Using SevenNet and SevenNet-l3i5+D3(BJ), we calculated the lattice parameter b, transverse speed of sound and lattice parameter a of 6 crystals of space group P2/m, and the table that follows lists them for each crystal.

```
crystal    b (Å)  transverse speed of sound (km/s)  a (Å)
Cd4SiGeO8  2.993                               2.8   5.51
AlInCu2O4  3.057                               3.0   5.42
ScAlCu2O4  3.019                               3.4   5.28
Cd4SiSnO8  3.082                               2.6   5.57
AlGaCu2O4  2.906                               3.3   5.05
HfCd4SiO8  3.090                               2.5   5.54
```

The transverse speed of sound ranges from 2.5 km/s for HfCd4SiO8 up to 3.4 km/s for ScAlCu2O4. On the whole, the transverse speed of sound falls as the lattice parameter a rises: where the lattice parameter a is larger, the transverse speed of sound is usually lower. You can see an exception in ScAlCu2O4 and AlGaCu2O4: ScAlCu2O4 has the larger lattice parameter a of the two, 5.28 Å compared with 5.05 Å, and still its transverse speed of sound (3.4 km/s) is higher than that of AlGaCu2O4 (3.3 km/s).